**Calculated volume per atom and density of crystals of space group Fm-3m that contain tungsten**

This table contains volume per atom and density of 17 crystals of space group Fm-3m that contain tungsten. The values come from MACE-MPA-0 calculations run in MACE. The column for mean atomic mass is computed from the formula alone.

| crystal | mean atomic mass (u) | volume per atom (Å³) | density (g/cm³) |
|---|---|---|---|
| FeW3 | 151.84 | 15.01 | 16.8 |
| NiWPb2O6 | 75.29 | 13.06 | 9.6 |
| Sr2MgWO6 | 47.94 | 12.94 | 6.2 |
| Sr2NiWO6 | 51.38 | 12.82 | 6.7 |
| TiW3 | 149.85 | 16.08 | 15.5 |
| CuW3 | 153.77 | 15.27 | 16.7 |
| Sr2CaWO6 | 49.52 | 14.64 | 5.6 |
| Sr2ZnWO6 | 52.05 | 13.10 | 6.6 |
| WSeO6 | 44.85 | 12.86 | 5.8 |
| Ba2MgWO6 | 57.88 | 13.93 | 6.9 |
| W3Mo | 161.87 | 15.94 | 16.9 |
| Ba2NiWO6 | 61.32 | 13.80 | 7.4 |
| VW3 | 150.62 | 15.48 | 16.2 |
| CoW3 | 152.61 | 14.82 | 17.1 |
| Ti3W | 81.86 | 16.29 | 8.3 |
| Cs2WCl6 | 73.60 | 33.80 | 3.6 |
| ReWO6 | 58.26 | 13.98 | 6.9 |

Cs2WCl6 has the largest volume per atom, at 33.80 Å³. Sr2NiWO6 has the smallest, at 12.82 Å³. A larger volume per atom mostly goes with a higher mean atomic mass in this table.

The tendency does not hold for Cs2WCl6 compared with CoW3. With volume per atom values of 33.80 Å³ and 14.82 Å³, their mean atomic masses are 73.60 u and 152.61 u, so the mean atomic mass of Cs2WCl6 is lower. Sr2CaWO6 and NiWPb2O6 also depart from the tendency. Sr2CaWO6 has the larger volume per atom, 14.64 Å³ compared with 13.06 Å³, but its mean atomic mass of 49.52 u is lower than the 75.29 u of NiWPb2O6. Sr2CaWO6 and CoW3 have nearly the same volume per atom (14.64 Å³ and 14.82 Å³) but clearly different mean atomic masses (49.52 u and 152.61 u). Separating the 9 crystals that contain oxygen from the others gives mean volumes per atom of 13.46 Å³ and 17.84 Å³, respectively.